**Calculated elastic constant C44, minimum optical phonon frequency, maximum zone-centre phonon frequency without LO shift and Young's modulus of crystals that contain aluminium**

This table summarizes elastic constant C44, minimum optical phonon frequency, maximum zone-centre phonon frequency without LO shift and Young's modulus of 11 crystals that contain aluminium, as computed at the PET-MAD-S 1.6 level with UPET 0.3.1.

| crystal | structure | C44 (GPa) | min. optical phonon at Γ (cm⁻¹) | max. phonon at Γ, no LO shift (cm⁻¹) | Young's modulus (GPa) |
|---|---|---|---|---|---|
| AlW2N | P6_3/mmc | 145 | 52.0 | 599 | 374.5 |
| AlGaInN3 | I4mm | 107 | 101.9 | 698 | 262.8 |
| Sc2Nb2Al3 | P6/mmm | 67 | 141.5 | 436 | 174.1 |
| AlGa2As2N | I-4m2 | 63 | 82.3 | 489 | 130.7 |
| Al3Ir | Cu3Au type | 58 | 131.1 | 372 | 161.4 |
| Al4SbAs3 | P-43m | 48 | 86.7 | 379 | 91.8 |
| Al4AsP2N | R3m | 47 | 75.0 | 705 | 118.4 |
| Al3SbAsP | P3m1 | 33 | 59.4 | 416 | 90.9 |
| Al2InAsP4 | P3m1 | 30 | 53.8 | 429 | 73.4 |
| AlSbPN | R3m | 28 | 106.2 | 593 | 64.7 |
| GaAlSb2 | R3m | 24 | 45.4 | 318 | 68.8 |

The highest elastic constant C44 in the table belongs to AlW2N (145 GPa), the lowest to GaAlSb2 (24 GPa). Where the Young's modulus is higher, the elastic constant C44 is usually higher too. This does not hold for Al3Ir and AlGa2As2N: Al3Ir has the higher Young's modulus (161.4 GPa against 130.7 GPa), but its elastic constant C44 is lower (58 GPa against 63 GPa). Crystals that contain antimony (4 in total) have a mean elastic constant C44 of 33 GPa, against 74 GPa for the others. Calculations of this kind do not show whether all of these crystals can be made, and some exist only on paper.